The table below lists 6 point defects in crystals that contain sulfur with their defect formation energy and maximum shift of a host atom, all of them calculated with r2SCAN in the unnamed plane-wave code.

```
crystal     crystal structure                                      defect  defect formation energy (eV)  max. shift of a host atom (Å)
Cd2SeS                 P4/mmm          S-on-Se antisite, cell of 32 atoms                         -0.22                          0.055
ZrHf2Te2S4                  –  Zr-on-Hf antisite, sheet, cell of 36 atoms                         -0.06                          0.025
Ni3S4                   Fd-3m  Ni vacancy (4-fold site), cell of 27 atoms                          1.46                          0.062
SiS                         –         Si vacancy, sheet, cell of 47 atoms                          1.92                          0.975
Al2S3                      Cc           Cu interstitial, cell of 31 atoms                          2.16                          0.126
WSeS                        –          W vacancy, sheet, cell of 35 atoms                          5.98                          0.127
```

The Si vacancy in SiS comes out with the largest maximum shift of a host atom in the table, 0.975 Å, while the Zr-on-Hf antisite in ZrHf2Te2S4 has the smallest, 0.025 Å. There is a tendency here: where the maximum shift of a host atom is larger, the defect formation energy is usually higher too. An exception is the S-on-Se antisite in Cd2SeS: its maximum shift of a host atom is larger than that of the Zr-on-Hf antisite in ZrHf2Te2S4 (0.055 Å against 0.025 Å), yet its defect formation energy is lower (-0.22 eV against -0.06 eV). For the Cu interstitial in Al2S3 and the W vacancy in WSeS the maximum shift of a host atom barely differs (0.126 Å, 0.127 Å), whereas the defect formation energy clearly does (2.16 eV, 5.98 eV).

All the defects are neutral, with energies taken for atoms exchanged with the pure elements.